This table gives band gaps for 12 crystals of space group Cm that contain sulfur. None of these values are measured. They come from LDA calculations carried out in Quantum ESPRESSO. Structural relaxation was done beforehand with r2SCAN. The mean atomic mass in the table is not a result of the calculations. It follows directly from the formula.

| crystal | band gap (eV) | mean atomic mass (u) |
|---|---|---|
| Hg2TeS | 0.0 | 140.21 |
| Cd2TeS | 0.0 | 96.12 |
| GaCd2AgSe3S | 0.3 | 83.92 |
| Ge3Sb2Te3SeS2 | 0.3 | 89.75 |
| Ge3Sb2Te3Se2S | 0.4 | 94.02 |
| Ge2Sb2S5 | 0.4 | 61.01 |
| Pb7Te3Se3S | 0.5 | 150.16 |
| Zn3Cd5Se4S4 | 0.5 | 75.14 |
| GaCd2AgSeS3 | 0.6 | 72.20 |
| Si2Sn2SO7 | 0.9 | 36.47 |
| Zn3Cd2SeS4 | 1.1 | 62.82 |
| Mg5Zn3Se4S4 | 1.7 | 47.61 |

The mean atomic mass and the band gap tend to move in opposite directions here: a higher mean atomic mass usually comes with a smaller band gap. Compare Pb7Te3Se3S with GaCd2AgSe3S. Although Pb7Te3Se3S has the higher mean atomic mass (150.16 u versus 83.92 u), its band gap of 0.5 eV is larger than the 0.3 eV of GaCd2AgSe3S. Likewise, Zn3Cd5Se4S4 has a higher mean atomic mass than Ge2Sb2S5 (75.14 u and 61.01 u), but its band gap is larger than that of Ge2Sb2S5: 0.5 eV for Zn3Cd5Se4S4 compared with 0.4 eV for Ge2Sb2S5. Of the crystals in the table, 3 contain zinc. Their mean band gap is 1.1 eV, while the others average 0.4 eV. The band gaps here come from LDA, which usually gives smaller values than measurement. Whether all of these crystals can be made is not something these calculations show, and some of them exist only on paper.